# Table of mean nearest-neighbour distance and density for crystals that contain tin

This entry holds the mean nearest-neighbour distance and density of 9 crystals that contain tin, as calculated with GFN1-xTB in tblite. Unlike the other columns, the mean atomic mass is taken from the formula rather than calculated.

| crystal | mean atomic mass (u) | mean nearest-neighbour distance (Å) | density (g/cm³) |
|---|---|---|---|
| Si3Sn (P3) | 50.74 | 2.439 | 3.50 |
| Ge5Sn7 (Pmm2) | 99.51 | 2.627 | 5.65 |
| Si5GeSn2 (P1) | 56.31 | 2.434 | 3.83 |
| SiGe3Sn4 (Cm) | 90.10 | 2.540 | 5.34 |
| SiGe2Sn (C2/m) | 73.01 | 2.484 | 4.76 |
| Si2Ge3Sn (C222_1) | 65.46 | 2.476 | 4.45 |
| GeSn5 (P3m1) | 111.03 | 2.715 | 5.72 |
| Ge5Sn (P2_1) | 80.31 | 2.497 | 5.93 |
| SiSn (P6_3/mmc) | 73.40 | 2.468 | 4.48 |

The largest mean nearest-neighbour distance in the table belongs to GeSn5 (2.715 Å), the smallest to Si5GeSn2 (2.434 Å). In most pairs of crystals, the one with the higher mean atomic mass also has the larger mean nearest-neighbour distance. Si5GeSn2 and Si3Sn go against this tendency. Si5GeSn2 has the higher mean atomic mass (56.31 u against 50.74 u), yet its mean nearest-neighbour distance is smaller (2.434 Å against 2.439 Å).